Below are effective hole mass and minimum direct gap for 12 crystals of three elements. The values come from RPBE calculations run in GPAW. Geometries were taken from PBE relaxations done before these calculations. Unlike the other columns, the mean atomic mass needs no calculation. The formula fixes it.

| crystal | mean atomic mass (u) | hole mass (mₑ) | minimum direct gap (eV) |
|---|---|---|---|
| MgCd2O3 (P3m1) | 50 | 0.396 | 0.416 |
| Ga3As2P (P3m1) | 65 | 0.110 | 0.684 |
| GeSnO4 (Pmn2_1) | 43 | 1.537 | 0.751 |
| LiGaS2 (R3m) | 35 | 0.862 | 0.819 |
| ZrSi5C6 (P3m1) | 25 | 0.852 | 1.025 |
| Al4GaSb5 (I-4) | 79 | 0.143 | 1.042 |
| HfSiC2 (P6_3mc) | 58 | 0.425 | 1.117 |
| Rb3Au3Sb2 (R-3m) | 136 | 0.522 | 1.318 |
| Al5AsP4 (Imm2) | 33 | 0.452 | 1.525 |
| Al4GaAs5 (I-4) | 55 | 0.207 | 1.573 |
| Al3GaS6 (R3) | 34 | 0.673 | 2.167 |
| SiCO4 (C222_1) | 17 | 1.952 | 6.637 |

The table shows a tendency: a larger effective hole mass goes mostly with a lower mean atomic mass. Rb3Au3Sb2 and Al4GaAs5 go against this. Rb3Au3Sb2 has the larger effective hole mass (0.522 mₑ against 0.207 mₑ), yet its mean atomic mass is higher: 136 u against 55 u. Also against the tendency: GeSnO4 has a larger effective hole mass than Al5AsP4 (1.537 mₑ and 0.452 mₑ), while its mean atomic mass is higher (43 u and 33 u).